Crystals of space group R-3m: computed net spin moment per atom outside the frozen 4f shells and formation energy

For 7 crystals of space group R-3m we compute the net spin moment per atom outside the frozen 4f shells and formation energy with PBE in VASP. The table gives the values. We take the mean atomic mass directly from the formula, not from the calculations.

| crystal | net moment per atom, without frozen 4f (μB) | mean atomic mass (u) | formation energy (eV/atom) |
|---|---|---|---|
| Dy2FeCu4Ir2 | 0.000 | 113 | -0.291 |
| PrTl2Ni9 | 0.000 | 90 | -0.041 |
| Nd2Fe15Co2 | 2.033 | 65 | 0.047 |
| Tm2V6Mn2Fe9 | 0.426 | 66 | -0.030 |
| Ho5Cr2B6 | 0.000 | 76 | -0.415 |
| Nd2Ga5Fe12 | 1.290 | 69 | -0.059 |
| Er2Al6NiSi4 | 0.000 | 51 | -0.409 |

Among the crystals, Nd2Fe15Co2 reaches the highest formation energy with 0.047 eV/atom, while Ho5Cr2B6 shows the lowest formation energy with -0.415 eV/atom. Crystals with a larger net spin moment per atom outside the frozen 4f shells mostly have a higher formation energy as well. A comparison of Nd2Ga5Fe12 and PrTl2Ni9 runs against this tendency. Nd2Ga5Fe12 has the larger net spin moment per atom outside the frozen 4f shells of the two (1.290 μB against 0.000 μB), while its formation energy (-0.059 eV/atom) is lower than that of PrTl2Ni9 (-0.041 eV/atom). The 4 crystals that contain iron have a mean formation energy of -0.083 eV/atom, and the others have one of -0.288 eV/atom.

The protocol does not test whether every crystal here can be made. Some are known only from calculations.